For 19 sheets that contain nitrogen, minimum direct gap and energy above the bulk were calculated with PBE+D3(BJ), using GPAW 26.7.0. The results are tabulated below.

\begin{tabular}{lrrr}
\hline
crystal & form & minimum direct gap (eV) & energy above the bulk (J/m²) \\
\hline
NbAlBr2N2 & single layer & 2.0 & 0.36 \\
Zn2NCl & single layer & 0.5 & 0.35 \\
In2NCl & single layer & 1.0 & 0.34 \\
Ti2BrN2F & single layer & 0.6 & 0.33 \\
BiAsN2F2 & 2 layers & 2.3 & 0.32 \\
B4PN3 & 2 layers & 3.1 & 0.31 \\
ZrTiI2N2 & 2 layers & 0.4 & 0.31 \\
Ti2BrN2Cl & 2 layers & 0.2 & 0.29 \\
ZrHf3N4Cl4 & 2 layers & 2.4 & 0.29 \\
ZrHfN2Cl2 & 2 layers & 2.3 & 0.29 \\
TiBrN & single layer & 0.6 & 0.29 \\
ScNbBr2N2 & single layer & 0.9 & 0.28 \\
HfTi3N4Cl4 & 2 layers & 0.5 & 0.28 \\
ZrTi3N4Cl4 & single layer & 0.9 & 0.27 \\
ZrSnN2Cl2 & 2 layers & 1.6 & 0.26 \\
HfBrN & 2 layers & 2.1 & 0.26 \\
ZrBrN & 2 layers & 1.8 & 0.26 \\
HfNCl & single layer & 2.2 & 0.24 \\
BNO2 & single layer & 0.4 & 0.23 \\
\hline
\end{tabular}

Energy above the bulk and minimum direct gap show no clear relation in this table.